The following table gathers 7 crystals that contain ruthenium, together with their density of states near the Fermi level and maximum atomic spin moment as calculated at the r2SCAN+rVV10 level in VASP 6.6.1. All calculations start from structures that were relaxed with PBE in a previous step.

| crystal | structure | DOS within 0.2 eV of the Fermi level (states/eV per atom) | max. spin moment of an atom (μB) |
|---|---|---|---|
| LaRu3Sn2 | P6/mmm | 0.87 | 0.6 |
| Ba2TaRuO6 | Fm-3m | 0.34 | 0.8 |
| RuBiO3 | R3m | 0.33 | 0.8 |
| Ru4SiGe | P-6m2 | 0.89 | 1.1 |
| MnRuP2 | Pmc2_1 | 0.33 | 1.4 |
| Sr2HfRuO6 | C2/m | 0.28 | 1.5 |
| Ba2RuSnO6 | P4/mmm | 0.19 | 1.6 |

The maximum atomic spin moment is largest for Ba2RuSnO6, at 1.6 μB, and smallest for LaRu3Sn2, at 0.6 μB. As a rule, though not without exceptions, the crystals whose maximum atomic spin moment is larger are those whose density of states near the Fermi level is lower. Contrary to this tendency, Ru4SiGe has a larger maximum atomic spin moment than Ba2TaRuO6 (1.1 μB against 0.8 μB), while its density of states near the Fermi level is higher (0.89 states/eV per atom against 0.34 states/eV per atom).